Using VASP and the rVV10 method, we computed the density and volume per atom for 10 crystals that contain indium, and the table gathers them in one place. Unlike the other columns, the mean atomic mass requires no calculation of the crystal. The formula alone fixes it.

| crystal | density (g/cm³) | volume per atom (Å³) | mean atomic mass (u) |
|---|---|---|---|
| InTe (R3m) | 5.4 | 37.3 | 121.21 |
| InSe (P6_3/mmc) | 5.2 | 31.0 | 96.90 |
| InSe (P6_3mc) | 5.2 | 30.9 | 96.90 |
| In4Sb3N (P-43m) | 5.6 | 30.8 | 104.82 |
| InAuS (Pma2) | 6.9 | 27.7 | 114.62 |
| In2Se3 (P-3m1) | 5.7 | 27.1 | 93.31 |
| GaInSe2 (I4/mcm) | 5.3 | 26.9 | 85.62 |
| InAgTcCl6 (R3) | 4.1 | 23.8 | 59.15 |
| InN (zinc blende) | 6.5 | 16.4 | 64.41 |
| InB2N3 (R32) | 3.5 | 14.2 | 29.74 |

No crystal here exceeds InTe in volume per atom, which reaches 37.3 Å³, and none falls below InB2N3, at 14.2 Å³. Crystals with a higher mean atomic mass tend to have a larger volume per atom as well. Compare InAuS and InSe (P6_3/mmc): the mean atomic mass is higher for InAuS (114.62 u, against 96.90 u), while the volume per atom is smaller (27.7 Å³, against 31.0 Å³). On average, the volume per atom is 20.5 Å³ for the 3 crystals that contain nitrogen and 29.2 Å³ for the remaining ones.